The table lists the lattice parameter a, elastic constant C12, Young's modulus and elastic constant C33 of 9 crystals of space group I-42d that contain sulfur. All values were calculated with PBEsol in GPAW.

| crystal | a (Å) | C12 (GPa) | Young's modulus (GPa) | C33 (GPa) |
|---|---|---|---|---|
| NaGaS2 | 6.35 | 30.89 | 30 | 29.77 |
| Hg2SeS | 6.02 | 50.28 | 41 | 65.77 |
| Cd2SeS | 5.95 | 51.28 | 46 | 69.89 |
| Ga2GeS | 5.60 | 52.37 | 86 | 97.03 |
| MgCdS2 | 5.72 | 53.27 | 48 | 74.19 |
| Ga2SiS | 5.55 | 56.57 | 91 | 103.70 |
| AgGaS2 | 5.67 | 66.49 | 58 | 86.87 |
| AlAgS2 | 5.63 | 66.53 | 57 | 88.72 |
| GaCuS2 | 5.31 | 73.31 | 96 | 119.74 |

The lattice parameter a ranges from 5.31 Å for GaCuS2 to 6.35 Å for NaGaS2. Sorted by elastic constant C33, the crystals stand in exactly the reverse order of their lattice parameter a. There is no exception.